Computed lattice parameter b and lattice parameter a for crystals of space group Pmma that contain molybdenum

Using r2SCAN in the unnamed code, we computed the lattice parameter b and lattice parameter a of 6 crystals of space group Pmma that contain molybdenum. The table summarizes what came out.

```
crystal  b (Å)  a (Å)
WMoO6    3.793   5.36
TaMoN2   2.933   5.55
IrMo     2.758   4.43
PtMo     2.729   4.48
AgMo     2.682   4.60
NiMo     2.604   4.25
```

Sorting by lattice parameter b and by lattice parameter a gives broadly similar orders, since crystals with a larger lattice parameter b tend to have a larger lattice parameter a. IrMo and AgMo go against this tendency. The lattice parameter b of IrMo (2.758 Å) is larger than that of AgMo (2.682 Å), yet its lattice parameter a (4.43 Å) is smaller than the lattice parameter a of AgMo (4.60 Å).